# Crystals that contain selenium: density, volume per atom and formation energy

Here we have 10 crystals that contain selenium. For each one, the density, volume per atom and formation energy were calculated with PET-MAD-S 1.6 in UPET.

\begin{tabular}{lrrrr}
\hline
crystal & structure & density (g/cm³) & volume per atom (Å³) & formation energy (eV/atom) \\
\hline
Cu6SeS5 & P3m1 & 5.0 & 17.26 & -0.282 \\
Sn3Te2Se & P-3m1 & 6.2 & 30.78 & -0.321 \\
Sn4Se7S & P1 & 4.7 & 31.16 & -0.393 \\
Cd3Te2Se & C2/m & 7.0 & 26.43 & -0.482 \\
Ga5CuSe8 & P-42m & 5.2 & 23.98 & -0.671 \\
Ga2SeS2 & Cc & 4.1 & 22.92 & -0.786 \\
Zn4CdSe4S & Imm2 & 5.2 & 23.18 & -0.869 \\
MgZn2CdSe4 & P-42m & 4.8 & 25.01 & -0.979 \\
Mg2SeS & P-4m2 & 2.7 & 24.49 & -1.567 \\
YSe & rock salt & 5.8 & 23.90 & -2.030 \\
\hline
\end{tabular}

The density and the formation energy do not track each other here. Knowing one tells you little about the other. In the table, Cu6SeS5 has the highest formation energy. That value is -0.282 eV/atom. At the other end sits YSe, with -2.030 eV/atom.